Worked example: mean nearest-neighbour distance, band gap and ionisation energy of films that contain copper

Here we look at 8 films that contain copper. For each one, the mean nearest-neighbour distance, band gap and ionisation energy were calculated with PBE, using GPAW.

```json
[
  {"crystal": "GaCuAsCl(010)", "crystal structure": "Cc", "film": "3.9 Å", "mean nearest-neighbour distance (Å)": 2.2775, "band gap (eV)": 2.21, "ionisation energy (eV)": 5.664},
  {"crystal": "CuCl(11-20)", "crystal structure": "wurtzite", "film": "5.7 Å", "mean nearest-neighbour distance (Å)": 2.2489, "band gap (eV)": 2.12, "ionisation energy (eV)": 5.572},
  {"crystal": "AlCuS2(110)", "crystal structure": "I-42d", "film": "7.5 Å", "mean nearest-neighbour distance (Å)": 2.2398, "band gap (eV)": 1.79, "ionisation energy (eV)": 5.526},
  {"crystal": "NbCuO3(100)", "crystal structure": "C2/m", "film": "7.6 Å", "mean nearest-neighbour distance (Å)": 1.8515, "band gap (eV)": 1.44, "ionisation energy (eV)": 5.717},
  {"crystal": "GaCuSe2(110)", "crystal structure": "I-42d", "film": "8.1 Å", "mean nearest-neighbour distance (Å)": 2.3938, "band gap (eV)": 0.99, "ionisation energy (eV)": 5.147},
  {"crystal": "CaCuP(11-20)", "crystal structure": "P6_3/mmc", "film": "8.1 Å", "mean nearest-neighbour distance (Å)": 2.4707, "band gap (eV)": 0.73, "ionisation energy (eV)": 3.676},
  {"crystal": "CuAgS(010)", "crystal structure": "Cmcm", "film": "6.8 Å", "mean nearest-neighbour distance (Å)": 2.2678, "band gap (eV)": 0.69, "ionisation energy (eV)": 4.930},
  {"crystal": "InCuSeS(010)", "crystal structure": "Cc", "film": "12.1 Å", "mean nearest-neighbour distance (Å)": 2.3760, "band gap (eV)": 0.49, "ionisation energy (eV)": 5.027}
]
```

As a rule, crystals with a higher ionisation energy also have a larger band gap, though there are exceptions. Not every pair follows this. The band gap of NbCuO3(100) (1.44 eV) is smaller than that of CuCl(11-20) (2.12 eV), even though NbCuO3(100) has a higher ionisation energy, 5.717 eV against 5.572 eV. The band gap ranges from 0.49 eV for InCuSeS(010) up to 2.21 eV for GaCuAsCl(010).